Crystals of space group R3m, density of states near the Fermi level and Fermi velocity

I calculated the density of states near the Fermi level and Fermi velocity of 6 crystals of space group R3m with PBE, using CP2K, and collected the results in the table below. The geometries were relaxed with rev-vdW-DF2 in a separate step before I ran these calculations. The mean atomic mass is not a result of the calculations. It follows directly from each formula.

```
crystal  DOS within 0.2 eV of the Fermi level (states/eV per atom)  mean Fermi velocity (×10⁵ m/s)  mean atomic mass (u)
GaBSbP                                                        0.35                            9.09                  58.3
InBSbP                                                        0.33                            8.51                  69.6
NbSiSnC                                                       0.58                            4.47                  62.9
AgPNCl                                                        0.35                            3.88                  47.1
TiSiSnC                                                       0.61                            2.52                  51.7
ReTe2                                                         0.84                            2.40                 147.1
```

The density of states near the Fermi level is highest for ReTe2, at 0.84 states/eV per atom, and lowest for InBSbP, at 0.33 states/eV per atom. Most crystals with a higher Fermi velocity come out with a lower density of states near the Fermi level. This does not hold for GaBSbP and InBSbP: GaBSbP has the higher Fermi velocity of the two, 9.09 ×10⁵ m/s against 8.51 ×10⁵ m/s, and still the higher density of states near the Fermi level, 0.35 states/eV per atom against 0.33 states/eV per atom. The mean density of states near the Fermi level comes to 0.34 states/eV per atom over the 3 crystals that contain phosphorus, and to 0.68 states/eV per atom over all others.